Lattice thermal conductivity at 300 K, formation energy, density and mean nearest-neighbour distance across crystals that contain gallium

Here is a table of 7 crystals that contain gallium with their lattice thermal conductivity at 300 K, formation energy, density and mean nearest-neighbour distance, all calculated with PET-OMat-S in UPET.

```
crystal   structure  lattice thermal conductivity at 300 K (W/(m K))  formation energy (eV/atom)  density (g/cm³)  mean nearest-neighbour distance (Å)
Al2GaP2N         Cm                                               29                     −0.6141             3.27                                2.091
GaAl3N4        P3m1                                              136                     −1.2243             3.93                                1.914
GaAlAs2      Pmn2_1                                               29                     −0.4017             4.32                                2.482
GaInAsP      Pmc2_1                                               20                     −0.2926             4.82                                2.462
Ga3B2As5        R3m                                               17                     −0.0115             5.11                                2.258
GaBAs2          R3m                                               32                      0.0475             5.12                                2.196
Ga6Sb5P        Pmm2                                               12                     −0.1618             5.17                                2.589
```

Of all the entries, Ga6Sb5P comes out with the highest density (5.17 g/cm³) and Al2GaP2N with the lowest (3.27 g/cm³). If you compare formation energies and densities, the crystals with the higher formation energies mostly also have the higher densities.

An example that does not fit is Al2GaP2N against GaAl3N4: −0.6141 eV/atom against −1.2243 eV/atom in formation energy, but 3.27 g/cm³ against 3.93 g/cm³ in density, so the density of Al2GaP2N is lower. The 3 crystals that contain aluminium have a mean density of 3.84 g/cm³, while the rest average 5.05 g/cm³.